## Defect formation energy and maximum shift of a host atom of point defects in crystals that contain oxygen

The defect formation energy and maximum shift of a host atom given here for 12 point defects in crystals that contain oxygen are results of MACE-MPA-0 calculations run in MACE.

```
crystal    crystal structure                                                                       defect  defect formation energy (eV)  max. shift of a host atom (Å)
Zn4SiSnO8                I-4                                   O vacancy (next to 1 Si), cell of 27 atoms                           5.3                          0.785
ScNbO4                Pmc2_1                                    O vacancy (site 4 of 4), cell of 23 atoms                           4.4                          0.286
Si3GeO8                   P1                            Ge-on-Si antisite (site 2 of 3), cell of 24 atoms                           3.6                          0.464
LiTaO3                   R-3                                            Ta interstitial, cell of 41 atoms                           3.0                          2.099
MgZn3O4                Pm-3m                                          Zn-on-Mg antisite, cell of 32 atoms                           2.9                          0.023
MgZnAl4O8              F-43m                                             H interstitial, cell of 29 atoms                           2.8                          0.078
MgO                rock salt                                                  O vacancy, cell of 53 atoms                           1.8                          0.014
ZnO                 wurtzite                                             H interstitial, cell of 37 atoms                           0.7                          0.771
LaGdO3                  P3m1  La-on-Gd antisite, +1% biaxial strain in the (0001) plane, cell of 30 atoms                          −0.1                          0.063
LuGaIn2O6                 R3                                            Lu interstitial, cell of 41 atoms                          −0.7                          0.501
In2CuO4               spinel                                            In interstitial, cell of 29 atoms                          −0.9                          0.957
Cu2O                    R-3m                                   Cu vacancy (4-fold site), cell of 23 atoms                          −0.9                          0.091
```

No clear trend links the defect formation energy to the maximum shift of a host atom here. Every defect carries no charge. The reference for exchanged atoms is the pure elements.